### Point defects in crystals that contain arsenic and their calculated distance to the site's neighbours, change in volume per atom and density of states near the Fermi level

The table lists the distance to the site's neighbours, change in volume per atom and density of states near the Fermi level of 9 point defects in crystals that contain arsenic, all calculated with r2SCAN in the unnamed plane-wave code.

```
crystal	crystal structure	defect	mean distance to neighbours (Å)	change in volume (%)	DOS within 0.4 eV of the Fermi level (states/eV per atom)
AlIn2AsN2	Pm	25% Se	2.59	15.02	0.18
SrPd2As2	P4/mmm	25% In	2.74	6.56	0.33
SrPdAs	P6_3/mmc	Cd-doped, cell of 24 atoms	2.57	1.37	0.42
Ta2AsP	Imm2	5.56% Hf	2.61	0.69	0.19
InAs	rock salt	Hg-doped, cell of 32 atoms	2.89	0.54	0.49
CaFe2As2	I4/mmm	Ni-doped, cell of 25 atoms	2.34	0.36	0.56
Al4Ga3As4N3	Imm2	12.5% Si	2.38	-0.08	0.11
Ga7Sb6As	R3m	16.7% Se	2.56	-1.11	0.14
SrNiAgAs2	I-4m2	25% P, +2% biaxial strain in the (001) plane	2.38	-2.00	0.35
```

Plot density of states near the Fermi level against change in volume per atom for this set and you get a scatter without an obvious trend. The density of states near the Fermi level spans from Al4Ga3As4N3 with 12.5% Si, at 0.11 states/eV per atom, to Ni-doped CaFe2As2, at 0.56 states/eV per atom.